## Maximum atomic spin moment and gap between filled and empty levels across a set of point defects in crystals that contain sulfur

Calculations with mBJ in VASP 6.6.1 provide the maximum atomic spin moment and gap between filled and empty levels of the 9 point defects in crystals that contain sulfur gathered in the table below. It should be said that the structures were not relaxed in these calculations but had been relaxed beforehand with PBE.

| crystal | crystal structure | defect | max. spin moment of an atom (μB) | gap between filled and empty levels (eV) |
|---|---|---|---|---|
| MnGa2S4 | I-4 | 25% Zn | 4.125 | 0.000 |
| S | P3_221 | Sb-doped, cell of 27 atoms | 0.385 | 2.080 |
| Al2S3 | P6_1 | As-doped, cell of 30 atoms | 0.366 | 1.556 |
| ZnCd2SeS2 | P3m1 | 12.5% As | 0.348 | 0.000 |
| Zn2CdS3 | P3m1 | 8.33% As | 0.336 | 0.000 |
| CsSbS2 | P2_1/c | 12.5% Cl | 0.331 | 1.484 |
| CsHSO4 | P2_1/c | F-doped, cell of 28 atoms | 0.326 | 5.069 |
| Li2CdSnS4 | Pmn2_1 | Cl-doped, cell of 32 atoms | 0.310 | 0.969 |
| Cd2SeS | P3m1 | 11.1% As, −2.4% biaxial strain in the (0001) plane | 0.306 | 0.000 |

The maximum atomic spin moments range from 0.306 μB for Cd2SeS with 11.1% As up to 4.125 μB for MnGa2S4 with 25% Zn. The gap between filled and empty levels and the maximum atomic spin moment of these crystals do not appear to be related in any clear way.